## Results for crystals of three elements: density, minimum direct gap and volume per atom

This table collects 10 crystals of three elements. Their density, minimum direct gap and volume per atom were calculated with VASP at the rev-vdW-DF2 level. Unlike the other columns, the mean atomic mass is worked out from the formula alone.

| crystal | structure | mean atomic mass (u) | density (g/cm³) | minimum direct gap (eV) | volume per atom (Å³) |
|---|---|---|---|---|---|
| NbS2Br2 | P-1 | 63 | 4.34 | 1.47 | 24.2 |
| B2SeC | R3m | 28 | 4.16 | 2.88 | 11.2 |
| W4Te7Se | Pm | 142 | 9.49 | 0.81 | 24.9 |
| KScO2 | R-3m | 29 | 3.52 | 4.08 | 13.7 |
| WMo3S8 | P-6m2 | 61 | 5.64 | 1.54 | 17.9 |
| Cd2Bi2Se5 | P-3m1 | 115 | 7.28 | 0.26 | 26.3 |
| GeSnS2 | Cmc2_1 | 64 | 4.56 | 1.00 | 23.2 |
| WSeS | P-6m2 | 98 | 8.48 | 0.94 | 19.2 |
| W2Se3S | C2/m | 106 | 8.81 | 1.30 | 20.0 |
| WSnO5 | Pmc2_1 | 55 | 5.84 | 1.49 | 15.5 |

If you sort by volume per atom, Cd2Bi2Se5 comes out on top with 26.3 Å³, while B2SeC sits at the bottom with 11.2 Å³. Looking at mean atomic mass and volume per atom side by side, most crystals with a higher mean atomic mass also show a larger volume per atom. An example that goes the other way: the mean atomic mass of WSeS (98 u) is higher than that of NbS2Br2 (63 u), and still WSeS has a smaller volume per atom, 19.2 Å³ compared with 24.2 Å³.